In the following table, 6 crystals with the chalcopyrite structure are compared by their density, c/a ratio, band gap and lattice parameter a. These values come from calculations with PBE in the unnamed code.

```
crystal  density (g/cm³)    c/a  band gap (eV)  a (Å)
CuInS2              4.61  2.014           0.00  5.577
GaCuSe2             5.34  1.986           0.00  5.672
AgInTe2             5.66  1.979           0.05  6.569
CdGeAs2             5.29  1.900           0.12  6.047
ZnGeP2              4.05  1.972           1.14  5.500
ZnSiP2              3.34  1.945           1.36  5.419
```

In most cases, a crystal with a larger c/a ratio has a smaller band gap. An exception is ZnGeP2: its c/a ratio is larger than that of CdGeAs2 (1.972 against 1.900), yet its band gap is larger (1.14 eV against 0.12 eV). Measured band gaps are usually larger than the ones calculated with PBE.